### Crystals of three elements: calculated mean nearest-neighbour distance and formation energy

Using PET-MAD-S 1.6 in UPET 0.3.1, we calculated the mean nearest-neighbour distance and formation energy of 10 crystals of three elements, which the table below summarizes. The mean atomic mass follows from the formula alone and does not depend on the calculations.

| crystal | mean nearest-neighbour distance (Å) | mean atomic mass (u) | formation energy (eV/atom) |
|---|---|---|---|
| Mg6SeS5 (P3m1) | 2.4609 | 32 | -1.64 |
| GaSbP2 (Ima2) | 2.4328 | 63 | -0.09 |
| AlB5N6 (P31m) | 1.5900 | 14 | -1.25 |
| PtBiTe (P2_13) | 2.7756 | 177 | -0.38 |
| ZrWN (P3m1) | 2.1812 | 96 | -0.67 |
| ZrTiSi4 (F222) | 2.5927 | 42 | -0.49 |
| Hg3Os4Si3 (C2/m) | 2.5244 | 145 | 0.21 |
| AlTlF4 (P4/mmm) | 1.9803 | 51 | -3.27 |
| ZrBrCl (P4/nmm) | 2.7958 | 69 | -1.06 |
| Pt2Te3Se (Pm) | 2.6366 | 142 | -0.45 |

A higher mean atomic mass is, in most cases, accompanied by a higher formation energy. The trend does not hold for ZrWN and GaSbP2. Although the mean atomic mass of ZrWN is higher (96 u compared with 63 u), its formation energy is lower, at -0.67 eV/atom against -0.09 eV/atom. The formation energy spans from -3.27 eV/atom for AlTlF4 to 0.21 eV/atom for Hg3Os4Si3.